The density, minimum direct gap, longitudinal speed of sound and minimum optical phonon frequency of 8 crystals of space group Cm were calculated with PBE, using the unnamed code, and are collected in the table.

\begin{tabular}{lrrrr}
\hline
crystal & density (g/cm³) & minimum direct gap (eV) & longitudinal speed of sound (km/s) & min. optical phonon at Γ (cm⁻¹) \\
\hline
YGaIn2N4 & 5.9 & 0.565 & 5.5 & 85.92 \\
Ag4GeCS6 & 4.0 & 0.628 & 2.6 & 20.68 \\
YInB2N4 & 4.5 & 0.706 & 5.3 & 69.00 \\
YAlIn2N4 & 5.5 & 0.866 & 5.9 & 94.27 \\
Li4GeCS6 & 2.1 & 1.260 & 4.4 & 54.10 \\
Zn3CdSeS3 & 4.5 & 1.446 & 4.6 & 51.99 \\
Al2AsP & 3.0 & 1.756 & 6.6 & 80.69 \\
Y2GeSnO7 & 4.7 & 3.381 & 5.7 & 80.48 \\
\hline
\end{tabular}

The data show a tendency for the minimum optical phonon frequency to be higher in crystals whose longitudinal speed of sound is higher. The tendency does not hold for Zn3CdSeS3 relative to Li4GeCS6: with 4.6 km/s against 4.4 km/s, Zn3CdSeS3 has the higher longitudinal speed of sound, but its minimum optical phonon frequency of 51.99 cm⁻¹ is lower than that of Li4GeCS6, 54.10 cm⁻¹. Separating the 3 crystals that contain sulfur from the others gives mean longitudinal speed of sound values of 3.9 km/s and 5.8 km/s, respectively. Calculations of this kind do not establish whether all of these crystals can be made, and some of them exist only on paper.